**The minimum direct gaps of crystals of space group R-3m**

This table brings together 7 crystals of space group R-3m and their minimum direct gaps. The numbers come from SCAN calculations run in GPAW 26.7.0. The crystal structures had been relaxed beforehand with PBEsol. The mean atomic mass is fixed by the formula, so it is not a calculated result like the rest.

\begin{tabular}{lrr}
\hline
crystal & mean atomic mass (u) & minimum direct gap (eV) \\
\hline
Pb2SeS & 131.4 & 0.48 \\
LiCoSe2 & 56.0 & 1.37 \\
Ca2PCl & 36.6 & 2.03 \\
ZrSiO4 & 30.6 & 2.03 \\
Sr2HN & 47.6 & 2.09 \\
ZrTiO4 & 33.8 & 2.31 \\
LiCoO2 & 24.5 & 2.48 \\
\hline
\end{tabular}

The minimum direct gap ranges from 0.48 eV for Pb2SeS up to 2.48 eV for LiCoO2. On the whole, crystals with a higher mean atomic mass have a smaller minimum direct gap, though not every pair follows this. Not every crystal fits, though. Sr2HN has a higher mean atomic mass than ZrSiO4 (47.6 u against 30.6 u), yet a larger minimum direct gap (2.09 eV against 2.03 eV). On average, the minimum direct gap is 2.27 eV for the 3 crystals that contain oxygen and 1.49 eV for the rest.